## Crystals of three elements: minimum optical phonon frequency and elastic constant C12 from calculation

We calculated the minimum optical phonon frequency and elastic constant C12 of 14 crystals of three elements using Stillinger-Weber as implemented in LAMMPS. The table below collects the values.

```
crystal           min. optical phonon at Γ (cm⁻¹)  C12 (GPa)
ZnCd7Se8 (P3m1)                              24.7      36.22
Cd7SeS6 (R3m)                                37.1      33.81
Hg3SeS2 (R3)                                 51.3      49.00
Cd2Hg5Se7 (R3m)                              21.3      37.47
Cd2Hg5S7 (R3m)                               26.4      46.84
Cd3TeS2 (P3m1)                               58.5      32.50
Zn5Te3S2 (R3m)                               40.3      78.60
Cd4Se3S (P3m1)                               51.7      34.20
Zn4CdS5 (I-4m2)                              56.0      49.04
Zn4HgS5 (R3m)                                38.0      61.08
Zn5Cd3S8 (P3m1)                              31.8      56.54
Cd4Te3Se (P-43m)                             76.6      33.50
HgZnTe2 (P3m1)                               45.2      38.60
Zn3Te2S (I-4m2)                              74.9      51.29
```

There was no obvious pattern connecting the minimum optical phonon frequency to the elastic constant C12 in this set. The 5 crystals that contain tellurium had a mean minimum optical phonon frequency of 59.1 cm⁻¹, the rest one of 37.6 cm⁻¹. The minimum optical phonon frequency ranged from 21.3 cm⁻¹ for Cd2Hg5Se7 to 76.6 cm⁻¹ for Cd4Te3Se.